This table brings together 10 point defects in crystals that contain hafnium and reports their outward shift of the neighbours, density of states near the Fermi level and maximum shift of a host atom, which we compute with PBE in the unnamed plane-wave code.

```
crystal     crystal structure                                            defect  mean outward shift of neighbours (Å)  DOS within 0.4 eV of the Fermi level (states/eV per atom)  max. shift of a host atom (Å)
Hf4AlN3              P6_3/mmc  Al-on-N antisite (site 1 of 2), cell of 48 atoms                                 0.207                                                      0.258                           0.33
Hf2Ti4C3N3                 C2         C vacancy (site 2 of 3), cell of 35 atoms                                 0.110                                                      0.309                           0.14
Zr4HfC2N3                 R3m        Zr vacancy (site 1 of 4), cell of 29 atoms                                 0.113                                                      0.218                           0.13
Hf2TiWC4                 C2/m                       W vacancy, cell of 31 atoms                                 0.092                                                      0.259                           0.12
HfTi5W2C8                C2/m        Ti vacancy (site 3 of 3), cell of 31 atoms                                 0.091                                                      0.318                           0.11
HfNbW2C3                  R3m         W vacancy (6-fold site), cell of 27 atoms                                 0.034                                                      0.420                           0.11
Zr2HfN3                  P2/m        Zr vacancy (site 2 of 3), cell of 23 atoms                                 0.083                                                      0.266                           0.09
Hf2TiCN2               I4/mmm                 C-on-N antisite, cell of 30 atoms                                −0.018                                                      0.263                           0.05
HfNbAl6                  C2/m               Nb-on-Hf antisite, cell of 48 atoms                                −0.022                                                      0.256                           0.04
HfTaCr4N6                P3m1               Hf-on-Ta antisite, cell of 48 atoms                                 0.027                                                      0.530                           0.03
```

At the top of the range in maximum shift of a host atom stands the Al-on-N antisite in Hf4AlN3 with 0.33 Å. At the bottom stands the Hf-on-Ta antisite in HfTaCr4N6 with 0.03 Å. A larger maximum shift of a host atom usually goes with a larger outward shift of the neighbours, although the trend is not strict. Compare the C vacancy in Hf2Ti4C3N3 with the Zr vacancy in Zr4HfC2N3: the maximum shift of a host atom of the C vacancy in Hf2Ti4C3N3, 0.14 Å, exceeds that of the Zr vacancy in Zr4HfC2N3, 0.13 Å, yet the outward shift of the neighbours of the C vacancy in Hf2Ti4C3N3, 0.110 Å, is smaller than the 0.113 Å of the Zr vacancy in Zr4HfC2N3.